Gap between filled and empty levels and maximum atomic spin moment across point defects in crystals that contain boron

The numbers below are calculated, not measured. They give gap between filled and empty levels and maximum atomic spin moment for 11 point defects in crystals that contain boron, from r2SCAN runs in VASP. The structures were relaxed with PBE before these calculations.

```
crystal    crystal structure                                     defect  gap between filled and empty levels (eV)  max. spin moment of an atom (μB)
Mg2B2O5                  P-1                                      10% N                                     1.728                             0.603
Al5BN6                    R3                B vacancy, cell of 47 atoms                                     0.954                             0.453
BN                  wurtzite           H interstitial, cell of 37 atoms                                     1.935                             0.366
AlBN2                   P3m1                 Pb-doped, cell of 36 atoms                                     0.607                             0.290
AlBSbAs                  R3m           H interstitial, cell of 29 atoms                                     0.377                             0.269
Al3GaB2N6                 Cm          Al interstitial, cell of 37 atoms                                     0.631                             0.210
B2SbAs                 P-4m2               Sb vacancy, cell of 31 atoms                                     0.000                             0.196
AlBO3                   R-3c                 Hg-doped, cell of 40 atoms                                     0.000                             0.195
BPO4                     I-4                 Sn-doped, cell of 30 atoms                                     0.019                             0.147
AlGaB4N6                P3m1  N vacancy (site 3 of 6), cell of 47 atoms                                     0.576                             0.127
Ca3BN3                P4/mmm  N vacancy (5-fold site), cell of 27 atoms                                     0.000                             0.092
```

Crystals with a larger maximum atomic spin moment mostly have a larger gap between filled and empty levels as well. It's a tendency, not a rule. It doesn't hold for every pair. The Sb vacancy in B2SbAs has a maximum atomic spin moment of 0.196 μB and the N vacancy in AlGaB4N6 one of 0.127 μB. Still, the gap between filled and empty levels of the Sb vacancy in B2SbAs (0.000 eV) is smaller than that of the N vacancy in AlGaB4N6 (0.576 eV).